**Values of lattice parameter a, formation energy and density in crystals of space group I4/mcm**

For 9 crystals of space group I4/mcm, the table reports the lattice parameter a, formation energy and density as calculated with LDA in Quantum ESPRESSO.

```
crystal,a (Å),formation energy (eV/atom),density (g/cm³)
KInTe2,8.38,-0.695,5.41
NaGaSe2,7.39,-0.832,4.87
ZnSnSe2,6.92,-0.018,6.90
Ta2Si,6.09,-0.581,13.94
Re2B,5.46,-0.190,18.86
KHF2,5.45,-2.516,2.69
SrTiO3,5.43,-3.582,5.35
NaGaTe2,7.98,-0.566,5.44
KAlTe2,8.33,-0.793,4.52
```

ZnSnSe2 shows the highest formation energy in the table, at −0.018 eV/atom, while SrTiO3 shows the lowest formation energy, at −3.582 eV/atom. A higher formation energy generally goes along with a higher density in this table, although the trend is not strict. One exception involves KAlTe2 and SrTiO3. The formation energy of KAlTe2 (−0.793 eV/atom) exceeds that of SrTiO3 (−3.582 eV/atom), while its density (4.52 g/cm³) is lower than that of SrTiO3 (5.35 g/cm³).

LDA tends to give slightly smaller volumes than measurement, and correspondingly slightly higher densities.